Calculated defect formation energy and maximum shift of a host atom of point defects in crystals that contain germanium

For 12 point defects in crystals that contain germanium I calculated the defect formation energy and maximum shift of a host atom with PET-MAD-S 1.6, running the calculations in UPET 0.3.1. The table lists the results.

| crystal | crystal structure | defect | defect formation energy (eV) | max. shift of a host atom (Å) |
|---|---|---|---|---|
| GeSn | zinc blende | F interstitial, cell of 33 atoms | −2.1 | 0.022 |
| Si2Ge | C2/m | Ge-on-Si antisite (next to 2 Ge and 2 Si), −3% biaxial strain in the (001) plane, cell of 36 atoms | 0.1 | 0.039 |
| SiGe3 | Cm | Si-on-Ge antisite (site 8 of 9), cell of 36 atoms | 0.0 | 0.048 |
| Si8GeSn | R3m | Cu interstitial, cell of 31 atoms | 1.6 | 0.049 |
| Si2Ge9Sn | P3m1 | Ge-on-Si antisite (site 1 of 2), cell of 36 atoms | −0.1 | 0.052 |
| BaSrGe2O6 | P4/mmm | Sr-on-Ba antisite, cell of 40 atoms | −0.5 | 0.053 |
| Ge7Pb | Pmm2 | Pb-on-Ge antisite (site 4 of 5), cell of 32 atoms | 0.7 | 0.188 |
| SiGe | wurtzite | Si vacancy, cell of 35 atoms | 3.1 | 0.269 |
| Sr2Cu2SiGe | Pmm2 | Ge vacancy, cell of 23 atoms | 1.7 | 0.319 |
| Pd6Si2Ge | P-6 | Si-on-Pd antisite (11-fold site), cell of 27 atoms | 1.8 | 0.448 |
| Si6GeSnC6 | R3m | Si vacancy (site 3 of 6), cell of 41 atoms | 7.2 | 0.502 |
| Si4GeC3 | P-43m | Si vacancy, cell of 31 atoms | 1.8 | 1.652 |

Crystals with a larger maximum shift of a host atom mostly have a higher defect formation energy as well. The Sr-on-Ba antisite in BaSrGe2O6 has a larger maximum shift of a host atom than the Ge-on-Si antisite in Si2Ge (0.053 Å against 0.039 Å), yet its defect formation energy is lower (−0.5 eV against 0.1 eV). For the defects, the charge is zero and the reference for exchanged atoms is the pure elements.